### Elastic constant C11 and density calculated for crystals of space group P-3m1 that contain oxygen

We calculated the elastic constant C11 and density of 6 crystals of space group P-3m1 that contain oxygen with MACE-MPA-0, using MACE, and collect the results in the table below. Not every crystal treated here is necessarily one that can be made, since calculations of this kind do not show this, and some exist only on paper.

```
crystal     C11 (GPa)  density (g/cm³)
Ba2SrNb3O9      252.0            6.184
GdSc2InO6       232.1            6.109
HfZnCu2O4       183.0            6.883
YGaCu2O4        142.4            5.250
ZnCu2SnO4       141.7            5.679
NaLiSn4O6       130.7            4.950
```

Values of the density span the interval between 4.950 g/cm³, found for NaLiSn4O6, and 6.883 g/cm³, found for HfZnCu2O4. The density and the elastic constant C11 are positively correlated: where the density is higher, the elastic constant C11 is usually higher too. For HfZnCu2O4 and Ba2SrNb3O9 the trend is reversed: HfZnCu2O4 has the higher density of the two (6.883 g/cm³ against 6.184 g/cm³), while its elastic constant C11 is lower (183.0 GPa against 252.0 GPa).